The table lists the formation energy, Fermi velocity, volume per atom and density of states near the Fermi level of 6 crystals of space group R-3m, as calculated with rSCAN in VASP.

<table>
<tr><th>crystal</th><th>formation energy (eV/atom)</th><th>mean Fermi velocity (×10⁵ m/s)</th><th>volume per atom (Å³)</th><th>DOS within 0.2 eV of the Fermi level (states/eV per atom)</th></tr>
<tr><td>W3Mo</td><td>0.0033</td><td>8.266</td><td>15.688</td><td>0.4</td></tr>
<tr><td>IrMo</td><td>-0.1217</td><td>6.600</td><td>14.862</td><td>0.8</td></tr>
<tr><td>NbCrC2</td><td>-0.2477</td><td>4.610</td><td>10.242</td><td>0.4</td></tr>
<tr><td>AgW3</td><td>0.5181</td><td>5.032</td><td>15.888</td><td>0.5</td></tr>
<tr><td>TaCrC2</td><td>-0.3504</td><td>5.015</td><td>10.168</td><td>0.3</td></tr>
<tr><td>HgPbTe2</td><td>-0.2364</td><td>6.080</td><td>31.584</td><td>0.3</td></tr>
</table>

Among the crystals listed, HgPbTe2 has the largest volume per atom, at 31.584 Å³, and TaCrC2 the smallest, at 10.168 Å³. In most cases, the formation energy is higher where the volume per atom is larger.

An exception is formed by HgPbTe2 and W3Mo: HgPbTe2 has the larger volume per atom (31.584 Å³ against 15.688 Å³), yet its formation energy is lower (-0.2364 eV/atom against 0.0033 eV/atom). W3Mo and AgW3 are nearly alike in volume per atom (15.688 Å³ and 15.888 Å³) yet differ clearly in formation energy (0.0033 eV/atom and 0.5181 eV/atom).